## Crystals of three elements: mean nearest-neighbour distance and maximum zone-centre phonon frequency without LO shift

All entries are calculated values: the mean nearest-neighbour distance and maximum zone-centre phonon frequency without LO shift of 9 crystals of three elements, computed with rVV10 using the unnamed plane-wave code.

```
crystal   structure  mean nearest-neighbour distance (Å)  max. phonon at Γ, no LO shift (cm⁻¹)
SbAsTe3        C2/m                                2.963                                   169
Bi2Sb2S3       R-3m                                2.866                                   232
PTeI           P3m1                                2.847                                   283
MoTeSe       P6_3mc                                2.642                                   302
WTeS          P-6m2                                2.611                                   383
Au5HBr4      I4/mmm                                2.282                                   153
GaBP2         P-6m2                                2.099                                   588
B3SbN2     P6_3/mmc                                1.814                                  1208
BSbN2          Pmma                                1.624                                  1052
```

With 2.963 Å, SbAsTe3 has the largest mean nearest-neighbour distance of all entries, whereas the mean nearest-neighbour distance of BSbN2, 1.624 Å, is the smallest. A larger mean nearest-neighbour distance is, for most entries, accompanied by a lower maximum zone-centre phonon frequency without LO shift. One exception concerns PTeI and Au5HBr4. The mean nearest-neighbour distance is larger for PTeI (2.847 Å) than for Au5HBr4 (2.282 Å), whereas the maximum zone-centre phonon frequency without LO shift is higher for PTeI (283 cm⁻¹) than for Au5HBr4 (153 cm⁻¹).